Films that contain tellurium: surface energy, mean nearest-neighbour distance, band gap and electron affinity

Each row is one of 12 films that contain tellurium. The columns hold surface energy, mean nearest-neighbour distance, band gap and electron affinity. The values come from r2SCAN+rVV10 calculations run in the unnamed code.

```
crystal	crystal structure	film	surface energy (J/m²)	mean nearest-neighbour distance (Å)	band gap (eV)	electron affinity (eV)
Zn4TeSe2S(100)	I-42m	14.2 Å	1.036	2.355	1.00	3.830
Pb5Te3Se2(11-20)	R-3m	6.7 Å	0.605	2.907	0.22	4.329
ZnInAsTe(11-20)	R3m	10.7 Å	0.577	2.518	1.14	4.117
ZnTe(11-20)	P6_422	11.4 Å	0.542	2.612	0.73	4.301
Cu2GeTeS2(100)	Imm2	7.8 Å	0.518	2.276	0.45	4.672
SnPb2Te2Se(10-10)	P-3m1	7.8 Å	0.453	2.942	0.81	4.142
MgZnTe2(110)	I-42d	20.0 Å	0.453	2.657	2.57	3.182
MgZn2Te3(11-20)	P3m1	8.9 Å	0.419	2.622	2.53	3.130
PbTe(110)	rock salt	9.0 Å	0.408	3.052	1.13	3.782
BeCdTeSe(11-20)	P3m1	12.5 Å	0.404	2.356	2.05	3.692
CdPbTe2(11-20)	R-3m	9.0 Å	0.381	2.875	0.82	4.180
HgZnTe2(11-20)	R3m	11.3 Å	0.310	2.659	1.23	4.005
```

Crystals with a larger electron affinity mostly have a smaller band gap. ZnInAsTe(11-20) and Zn4TeSe2S(100) are one exception to this. The electron affinity of ZnInAsTe(11-20) is larger (4.117 eV against 3.830 eV). Its band gap is larger (1.14 eV against 1.00 eV). HgZnTe2(11-20) and PbTe(110) are a further exception. HgZnTe2(11-20) has the larger electron affinity, at 4.005 eV against 3.782 eV. Its band gap is still larger, at 1.23 eV against 1.13 eV.